The table lists 12 crystals of four elements with their band gap, volume per atom and effective electron mass, calculated with r2SCAN in VASP.

```
crystal	band gap (eV)	volume per atom (Å³)	electron mass (mₑ)
Al5GaSb5As (Pmm2)	1.03	28.246	0.173
Mg2ZnCd5O8 (Cm)	0.90	14.554	0.188
MgAg2SnS4 (I-42m)	0.97	23.823	0.196
Mg3Cd3Te4S2 (Pm)	1.28	30.706	0.201
Al4As2PN (I-4)	1.29	18.302	0.241
ScAlIn2O6 (Cm)	2.90	11.882	0.326
Si3GeN4O2 (P1)	4.86	12.313	0.493
CsKH2F4 (I422)	7.29	16.163	0.536
CaMoSnO6 (P312)	2.38	13.322	0.869
BaMgCl2F2 (Cm)	5.70	21.164	0.955
Hf2TiSiO8 (I-4m2)	4.20	11.370	1.710
La3Lu4ScS12 (Pm)	2.30	23.626	2.712
```

- The band gap and the effective electron mass tend to increase together.
- An exception is Si3GeN4O2: its band gap is larger than that of La3Lu4ScS12 (4.86 eV against 2.30 eV), yet its effective electron mass is smaller (0.493 mₑ against 2.712 mₑ).
- CsKH2F4 and Hf2TiSiO8 likewise depart from the tendency. The band gap of CsKH2F4 is larger (7.29 eV against 4.20 eV), but its effective electron mass, at 0.536 mₑ, is smaller than the 1.710 mₑ of Hf2TiSiO8.
- The largest effective electron mass in the table is found for La3Lu4ScS12 (2.712 mₑ), the smallest for Al5GaSb5As (0.173 mₑ).